## A table of maximum atomic spin moment, surface energy, density of states near the Fermi level and mean nearest-neighbour distance for films that contain oxygen

For each of 9 films that contain oxygen, we calculated the maximum atomic spin moment, surface energy, density of states near the Fermi level and mean nearest-neighbour distance with PBEsol, using the unnamed code, and the results are collected in the table below.

| crystal | crystal structure | film | max. spin moment of an atom (μB) | surface energy (J/m²) | DOS within 0.2 eV of the Fermi level (states/eV per atom) | mean nearest-neighbour distance (Å) |
|---|---|---|---|---|---|---|
| MgZnCuO3(11-20) | P3m1 | 9.6 Å | 0.5 | 1.036 | 0.451 | 1.898 |
| Sr2VO4(001) | I4/mmm | 6.3 Å | 0.5 | 0.690 | 0.390 | 2.117 |
| CuWO4(010) | P2/c | 5.5 Å | 0.6 | 0.321 | 0.238 | 1.858 |
| VO2(101) | P4_2/mnm | 11.9 Å | 1.1 | 1.009 | 0.394 | 1.802 |
| Nb2VWO8(010) | Cmm2 | 10.2 Å | 1.5 | 1.027 | 0.422 | 1.932 |
| Sr2CoCu2S2O2(100) | I4/mmm | 5.7 Å | 1.9 | 0.951 | 0.330 | 2.192 |
| La2CoCuO6(11-20) | R-3 | 8.2 Å | 1.9 | 1.022 | 0.556 | 1.959 |
| CrCo2Pd3O6(010) | C2/m | 8.5 Å | 2.0 | 1.553 | 0.628 | 1.897 |
| Mn2ZnO6(10-10) | P-31m | 12.4 Å | 2.2 | 0.329 | 0.302 | 1.764 |

At one end of the range is CrCo2Pd3O6(010), whose density of states near the Fermi level is highest in the table at 0.628 states/eV per atom, and at the other end is CuWO4(010), whose density of states near the Fermi level is lowest, at 0.238 states/eV per atom. If you sort the table by density of states near the Fermi level, you will find that a higher density of states near the Fermi level generally means a higher surface energy. Not every pair follows this pattern. Compare Sr2VO4(001) and Sr2CoCu2S2O2(100): Sr2VO4(001) has the higher density of states near the Fermi level, 0.390 states/eV per atom to 0.330 states/eV per atom, and still its surface energy, 0.690 J/m², is lower than the 0.951 J/m² of Sr2CoCu2S2O2(100). The mean density of states near the Fermi level is 0.505 states/eV per atom for the 3 crystals that contain cobalt and 0.366 states/eV per atom for all other crystals in the table.